Below are calculated values of density and band gap for 6 crystals of space group C2/m. The calculations used rSCAN in GPAW 26.7.0.

```
crystal     density (g/cm³)  band gap (eV)
MgH4Cl2O2             1.936           6.11
CoH4Cl2O2             2.586           1.55
CuH4Cl2O2             2.544           0.88
Al2WMo                9.146           0.00
CsYNi4As4             6.051           0.00
CsLaNi4As4            6.814           0.00
```

The density ranges from 1.936 g/cm³ for MgH4Cl2O2 to 9.146 g/cm³ for Al2WMo. In this table, the band gap tends to be smaller where the density is higher. CoH4Cl2O2 and CuH4Cl2O2 do not fit the tendency. The density is 2.586 g/cm³ for CoH4Cl2O2 and 2.544 g/cm³ for CuH4Cl2O2. The band gap is 1.55 eV for CoH4Cl2O2 and 0.88 eV for CuH4Cl2O2, so the band gap of CoH4Cl2O2 is larger. The 3 crystals that contain chlorine have a mean density of 2.355 g/cm³. The others have a mean of 7.337 g/cm³.